Computed distance to the site's neighbours and change in volume per atom for point defects in crystals that contain copper

We calculated the distance to the site's neighbours and change in volume per atom of 14 point defects in crystals that contain copper with MACE-MPA-0, using MACE, and collected the results in this table.

```
crystal	crystal structure	defect	mean distance to neighbours (Å)	change in volume (%)
AlCuSiSe4	Ama2	Mg-doped, cell of 42 atoms	2.5482	2.08
Al2CuAg	P-6m2	25% In	2.9285	3.75
CuAg5Sn2	Pm	25% Cd	2.9737	-0.95
Ti2Cu	I4/mmm	20% Au	2.8297	1.92
SrCuO2	P4/mmm	25% Sb	2.0761	5.60
Ti2CuAuSi4	P-4m2	Hf-doped, cell of 32 atoms	2.8453	1.29
Cu2HgSiTe4	I-42m	Zn-doped, cell of 32 atoms	2.7006	1.00
InCu7O4	C2/m	12.5% N	1.8240	-2.36
SrCu2As2	I4/mmm	Au-doped, cell of 25 atoms	2.6355	1.89
CuSn	NiAs type	Fe-doped, cell of 32 atoms	2.6367	-0.53
Cu	hcp	2.78% Zn, −1.2% biaxial strain in the (0001) plane	2.5533	0.19
CuAsS	Pnma	P-doped, cell of 48 atoms	2.3213	-0.71
Cu2GeSe3	Imm2	Ga-doped, cell of 30 atoms	2.4733	-0.11
Ga2CuAgTe2Se2	C2	10% Zn	2.5717	-0.06
```

The largest distance to the site's neighbours in the table belongs to CuAg5Sn2 with 25% Cd, at 2.9737 Å, and the smallest distance to the site's neighbours belongs to InCu7O4 with 12.5% N, at 1.8240 Å. For this set, the distance to the site's neighbours and the change in volume per atom look largely unrelated. Compare Al2CuAg with 25% In and CuAg5Sn2 with 25% Cd: almost the same distance to the site's neighbours, at 2.9285 Å and 2.9737 Å, but a change in volume per atom of 3.75 % against −0.95 %.